# Films with (11-20) faces that contain phosphorus: mean nearest-neighbour distance, ionisation energy and band gap

Below are 7 films with (11-20) faces that contain phosphorus. For each, the table gives mean nearest-neighbour distance, ionisation energy and band gap, calculated with LDA in VASP 6.6.1.

| crystal | crystal structure | film | mean nearest-neighbour distance (Å) | ionisation energy (eV) | band gap (eV) |
|---|---|---|---|---|---|
| AlGaPN(11-20) | P3m1 | 3.5 Å | 1.9636 | 5.775 | 2.4 |
| Al2AsP(11-20) | P3m1 | 3.9 Å | 2.3147 | 6.017 | 2.0 |
| GaInAsP(11-20) | R3m | 4.0 Å | 2.3640 | 5.530 | 1.6 |
| AlIn4As2P3(11-20) | R3m | 8.2 Å | 2.4775 | 5.369 | 1.1 |
| In2SbP(11-20) | P3m1 | 8.7 Å | 2.5724 | 5.144 | 1.1 |
| Al2Ga2In2As5P(11-20) | – | 8 Å, P at the surface | 2.4261 | 5.354 | 1.0 |
| Ga2In2As3P(11-20) | R3m | 6.1 Å | 2.4418 | 5.234 | 0.2 |

In most cases, the mean nearest-neighbour distance is smaller when the ionisation energy is higher. This is a tendency, not a law. Al2AsP(11-20) goes against this. Its ionisation energy is higher than that of AlGaPN(11-20), 6.017 eV against 5.775 eV. Yet its mean nearest-neighbour distance is larger: 2.3147 Å against 1.9636 Å. At the top of the range is Al2AsP(11-20), with the highest ionisation energy: 6.017 eV. At the bottom is In2SbP(11-20), with 5.144 eV.